### The densities of states near the Fermi level of crystals that contain platinum

The table below gives the densities of states near the Fermi level of 11 crystals that contain platinum, calculated with PBEsol in Quantum ESPRESSO. The geometries were taken from an earlier relaxation with PBE. The mean atomic mass is not a calculated result but follows from the formula.

| crystal | structure | DOS within 0.2 eV of the Fermi level (states/eV per atom) | mean atomic mass (u) |
|---|---|---|---|
| PtIr3Si3Ge | Pm | 0.25 | 116.1 |
| Ni2PtSi4Ge | P2/m | 0.36 | 62.2 |
| CoPt3Si2Ge2 | Pm | 0.31 | 105.7 |
| In3Pt2 | P-3m1 | 0.25 | 146.9 |
| CoPtSi4 | P4/mmm | 0.22 | 61.1 |
| CoPtRuSi6 | I4mm | 0.40 | 58.2 |
| PtSi | P2_13 | 0.24 | 111.6 |
| Pt4Si3Ge3 | P-6m2 | 0.36 | 108.2 |
| HfPtGe2 | Pmn2_1 | 0.39 | 129.7 |
| Al3CuPt | P-3m1 | 0.18 | 67.9 |
| Pd3PtSiGe3 | Pm | 0.26 | 95.0 |

No clear pattern links the mean atomic mass to the density of states near the Fermi level in these data. Ni2PtSi4Ge and CoPtSi4 have nearly the same mean atomic mass (62.2 u and 61.1 u) but clearly different densities of states near the Fermi level (0.36 states/eV per atom and 0.22 states/eV per atom). Of the crystals listed, CoPtRuSi6 has the highest density of states near the Fermi level (0.40 states/eV per atom) and Al3CuPt the lowest density of states near the Fermi level (0.18 states/eV per atom).